The table lists maximum gap near the Fermi level and maximum atomic spin moment for 9 point defects in crystals that contain oxygen, calculated with RPBE in SIESTA. Structure relaxation precedes these calculations and uses PBEsol.

| crystal | crystal structure | defect | max. gap near the Fermi level (eV) | max. spin moment of an atom (μB) |
|---|---|---|---|---|
| Na2SO4 | Cmcm | Na vacancy (4-fold site), cell of 27 atoms | 5.601 | 0.1 |
| BaTiO3 | Amm2 | Ti vacancy, cell of 29 atoms | 2.456 | 0.5 |
| La3FeO6 | R3 | Bi-doped, cell of 40 atoms | 0.723 | 4.0 |
| SrSb2O6 | P-31m | Sb vacancy, cell of 26 atoms | 2.314 | 0.7 |
| Li2TaNbO6 | R3 | Ti-doped, cell of 40 atoms | 3.319 | 0.1 |
| Hf3TiO8 | I-42m | La-doped, cell of 24 atoms | 3.280 | 0.1 |
| MgTiO3 | R-3 | Cu-doped, cell of 40 atoms | 2.145 | 0.6 |
| CdHClO | P6_3mc | Cd vacancy, cell of 31 atoms | 3.085 | 0.3 |
| LaCuSeO | P4/nmm | Ti-doped, cell of 32 atoms | 0.809 | 0.8 |

Crystals with a larger maximum gap near the Fermi level tend to have a smaller maximum atomic spin moment. Not every pair follows the rule. The maximum gap near the Fermi level of the Sb vacancy in SrSb2O6 is larger than that of Cu-doped MgTiO3, 2.314 eV against 2.145 eV, yet its maximum atomic spin moment, 0.7 μB, is larger than that of Cu-doped MgTiO3, 0.6 μB.